The mean nearest-neighbour distance, formation energy and density of crystals that contain bismuth

The values in the table come from SevenNet-l3i5 calculations in SevenNet and give the mean nearest-neighbour distance, formation energy and density of 16 crystals that contain bismuth. Unlike the other values, the mean atomic mass follows from the formula and requires no calculation.

```
crystal         structure  mean atomic mass (u)  mean nearest-neighbour distance (Å)  formation energy (eV/atom)  density (g/cm³)
NaNbBi2O6            P4mm                    63                                 2.17                       -1.68             6.86
KZr2BiO6             Amm2                    53                                 2.16                       -2.56             5.81
BiSbTe3              Immm                   143                                 3.11                       -0.06             7.04
Cs2TlBiI6           Fm-3m                   144                                 3.40                       -1.07             4.54
AlIn3Bi4            P-43m                   151                                 2.88                        0.03             6.45
Li2BiAsF12            P-1                    33                                 1.92                       -2.31             3.93
LiTi2BiO6              R3                    41                                 1.95                       -2.44             5.74
Na2Pb6BiSbO12         R-3                    82                                 2.21                       -1.19             8.42
PtBi2                P31m                   204                                 2.82                       -0.24            12.55
SrCaCrBiSe6         F-43m                    86                                 2.74                       -0.65             5.03
AlGa2Cd3Bi3Te3         Cm                   126                                 2.78                       -0.21             5.98
Li2NbBiS6             R-3                    51                                 2.49                       -0.58             3.94
Mn2BiSb             P-6m2                   110                                 2.78                        0.07             8.42
LuAl2BiO6          P4/mmm                    53                                 2.02                       -2.57             8.51
Sr6GaBiO2          P4/mmm                    84                                 2.80                       -1.44             4.96
LaGa2BiO6           I-42m                    58                                 2.09                       -2.04             8.06
```

Where the mean atomic mass is higher, the mean nearest-neighbour distance is mostly larger too. An exception is LaGa2BiO6: its mean atomic mass of 58 u is higher than that of Li2NbBiS6 (51 u), while its mean nearest-neighbour distance of 2.09 Å is smaller than that of Li2NbBiS6 (2.49 Å). The mean nearest-neighbour distance is largest for Cs2TlBiI6, at 3.40 Å, and smallest for Li2BiAsF12, at 1.92 Å.